Defect formation energy, outward shift of the neighbours and maximum shift of a host atom across point defects in crystals that contain germanium

For each of 15 point defects in crystals that contain germanium, the table shows the defect formation energy, outward shift of the neighbours and maximum shift of a host atom. These are calculated values (r2SCAN, GPAW 26.7.0).

| crystal | crystal structure | defect | defect formation energy (eV) | mean outward shift of neighbours (Å) | max. shift of a host atom (Å) |
|---|---|---|---|---|---|
| Si10Ge12SnPb | P1 | Ge vacancy (site 6 of 12), cell of 23 atoms | 2.7 | -0.484 | 1.96 |
| Ge7C | P-43m | Ge vacancy (next to 4 Ge), cell of 31 atoms | 2.0 | -0.349 | 0.40 |
| Si5Ge3 | Cmm2 | Ge vacancy (next to 1 Ge and 3 Si), cell of 31 atoms | 3.6 | -0.285 | 0.47 |
| Si5Ge7 | R3 | Si vacancy (site 5 of 5), cell of 23 atoms | 3.0 | -0.185 | 0.34 |
| Si11Ge | Pmm2 | Si vacancy (site 5 of 7), cell of 23 atoms | 3.6 | -0.118 | 0.32 |
| SiGe2 | C2/m | Ge vacancy (site 2 of 4), cell of 23 atoms | 2.9 | -0.114 | 0.29 |
| SiGeSn2O8 | Immm | Ge-on-Sn antisite, cell of 24 atoms | 0.4 | -0.086 | 0.11 |
| WMo3Si4Ge4 | P4mm | Ge vacancy (next to 5 Ge, 4 Mo and 1 W), cell of 23 atoms | 1.7 | -0.050 | 0.19 |
| Si3Ge | P3m1 | Si-on-Ge antisite, cell of 36 atoms | -0.1 | -0.034 | 0.04 |
| Mg2Ge | antifluorite | Ge-on-Mg antisite, cell of 24 atoms | 1.1 | 0.011 | 0.01 |
| YTiGe | P4/nmm | Y vacancy, cell of 23 atoms | 3.5 | 0.013 | 0.22 |
| Ge4Te3S | Pm | Ge vacancy (site 3 of 4), cell of 31 atoms | 0.4 | 0.017 | 0.37 |
| SiGe | P-6m2 | Ge-on-Si antisite, cell of 36 atoms | -0.1 | 0.035 | 0.04 |
| Ru4SiGe3 | R3 | Ge-on-Si antisite, cell of 32 atoms | 0.6 | 0.040 | 0.05 |
| NbGe3 | Pm-3n | Ge-on-Nb antisite, cell of 32 atoms | 0.7 | 0.113 | 0.11 |

The maximum shift of a host atom mostly goes down as the outward shift of the neighbours goes up. The tendency does not hold for the Ge vacancy in Ge4Te3S and the Ge-on-Sn antisite in SiGeSn2O8. With 0.017 Å, the Ge vacancy in Ge4Te3S has a larger outward shift of the neighbours than the Ge-on-Sn antisite in SiGeSn2O8 (-0.086 Å), while its maximum shift of a host atom, 0.37 Å, is larger than that of the Ge-on-Sn antisite in SiGeSn2O8 (0.11 Å). The Ge-on-Nb antisite in NbGe3 has the largest outward shift of the neighbours in the table, at 0.113 Å. The Ge vacancy in Si10Ge12SnPb has the smallest outward shift of the neighbours, at -0.484 Å. Each defect is neutral, and any atom that is added or removed comes from or goes to the pure element.